Data set on crystals of space group R3m, with minimum direct gap and mean nearest-neighbour distance

This entry records minimum direct gap and mean nearest-neighbour distance of 20 crystals of space group R3m. The values were calculated with WC, using GPAW.

```
crystal    minimum direct gap (eV)  mean nearest-neighbour distance (Å)
Zn2AsI                       0.275                                2.468
ZnCdSe2                      0.596                                2.488
GaInP2                       0.626                                2.415
AgGaS2                       0.740                                2.422
GaAlAs2                      0.781                                2.461
InBN2                        0.840                                1.699
Ga2AsP                       0.849                                2.397
SrAsH                        1.528                                1.955
SrPH                         1.570                                1.861
CaZnO2                       1.593                                2.024
MgZnO2                       1.609                                1.969
AlAgS2                       1.697                                2.398
Al2AsP                       2.122                                2.393
ZnBeSe2                      2.204                                2.280
Be3CdSe3S                    2.530                                2.239
BaTiO3                       2.552                                2.068
ScBN2                        2.569                                1.697
GaBN2                        2.996                                1.654
RbBrO3                       3.600                                1.963
NaCSN                        4.320                                1.643
```

At the top of the range in mean nearest-neighbour distance stood ZnCdSe2 with 2.488 Å, and at the bottom NaCSN with 1.643 Å. In most pairs of crystals, the one with the larger mean nearest-neighbour distance had the smaller minimum direct gap. ZnBeSe2 and InBN2 did not fit the tendency. ZnBeSe2 had the larger mean nearest-neighbour distance, 2.280 Å against 1.699 Å, and still the larger minimum direct gap, 2.204 eV against 0.840 eV. Likewise, Be3CdSe3S had a larger mean nearest-neighbour distance than SrPH (2.239 Å against 1.861 Å), while the minimum direct gap of Be3CdSe3S (2.530 eV) was larger than that of SrPH (1.570 eV). With a mean nearest-neighbour distance of 1.699 Å, InBN2 was close to ScBN2 at 1.697 Å. In minimum direct gap, however, the two stood apart, at 0.840 eV and 2.569 eV.